# Minimum optical phonon frequency, electronic permittivity and band gap of crystals that contain oxygen

The table lists minimum optical phonon frequency, electronic permittivity and band gap for 7 crystals that contain oxygen, all calculated at the PBE+D3(BJ)-ATM level with the unnamed plane-wave code.

\begin{tabular}{lrrr}
\hline
crystal & min. optical phonon at Γ (cm⁻¹) & electronic relative permittivity & band gap (eV) \\
\hline
As2O3 (P-3m1) & -229.8 & 10.987 & 0.82 \\
TiO2 (P4\_2/mnm) & -46.2 & 7.836 & 1.87 \\
La2O3 (P-3m1) & 100.7 & 4.796 & 3.85 \\
GeO2 (rutile) & 146.1 & 4.522 & 1.38 \\
Y2O3 (P-3m1) & 136.7 & 4.433 & 4.20 \\
SiO2 (P3\_121) & 126.4 & 2.504 & 5.82 \\
KSrCO3F (P-6m2) & 69.8 & 2.330 & 4.18 \\
\hline
\end{tabular}

Of all entries, SiO2 has the largest band gap (5.82 eV) and As2O3 the smallest (0.82 eV). Broadly, where the electronic permittivity is higher, the band gap is smaller. TiO2 and GeO2 go against this: TiO2 has the higher electronic permittivity (7.836 against 4.522), yet its band gap is larger, 1.87 eV against 1.38 eV. For the phonon table: imaginary frequencies are given as negative numbers. If one is present, this form of the structure is not stable.